# Crystals that contain tungsten: bulk modulus and mean nearest-neighbour distance

The bulk modulus and mean nearest-neighbour distance of 10 crystals that contain tungsten were computed at the PBEsol level with CP2K. The table below collects the results.

| crystal | bulk modulus (GPa) | mean nearest-neighbour distance (Å) |
|---|---|---|
| WMoN2 (P3m1) | 302 | 1.9806 |
| HfWN2 (P-6) | 305 | 2.0524 |
| NbWO4 (Cmmm) | 277 | 1.9842 |
| NbWAsP3 (Cm) | 172 | 2.4508 |
| WSe3 (ReO3 type) | 83 | 2.4493 |
| WO3 (P6/mmm) | 187 | 1.8949 |
| WMo2Si6 (C222) | 222 | 2.5588 |
| W2SiGe (P-6m2) | 215 | 2.5232 |
| WO3 (ReO3 type) | 247 | 1.8935 |
| W2S3O3 (C2/m) | 49 | 2.0038 |

The bulk modulus showed no clear dependence on mean nearest-neighbour distance across the table. The calculated bulk modulus was highest for HfWN2 (305 GPa) and lowest for W2S3O3 (49 GPa). WMoN2 and W2S3O3 had nearly the same mean nearest-neighbour distance (1.9806 Å and 2.0038 Å), but their bulk modulus differed clearly (302 GPa against 49 GPa).